**Longitudinal speed of sound and elastic constant C11 in crystals of space group I-4m2**

The following table contains calculated longitudinal speed of sound and elastic constant C11 for 9 crystals of space group I-4m2. The calculations used PET-OMAD-S as implemented in UPET.

| crystal | longitudinal speed of sound (km/s) | C11 (GPa) |
|---|---|---|
| Hg5TeSe4 | 2.82 | 70.29 |
| MgCd2Te2S | 3.51 | 67.73 |
| BeCd2Te2S | 3.82 | 83.79 |
| Zn4BeTe5 | 3.86 | 88.56 |
| AlIn6As7 | 4.10 | 97.37 |
| In3P2N | 4.88 | 143.33 |
| SiGe9 | 4.91 | 128.07 |
| AlIn4P5 | 5.05 | 118.74 |
| AlIn6N7 | 5.69 | 231.13 |

The highest and lowest values of the elastic constant C11 are those of AlIn6N7 (231.13 GPa) and MgCd2Te2S (67.73 GPa). Where the longitudinal speed of sound is higher, the elastic constant C11 is mostly higher too.

AlIn4P5 and In3P2N are one exception. AlIn4P5 has the higher longitudinal speed of sound of the two, 5.05 km/s compared with 4.88 km/s, while its elastic constant C11, 118.74 GPa, is lower than that of In3P2N, 143.33 GPa. The mean elastic constant C11 is 77.59 GPa for the 4 crystals that contain tellurium and 143.73 GPa for the rest.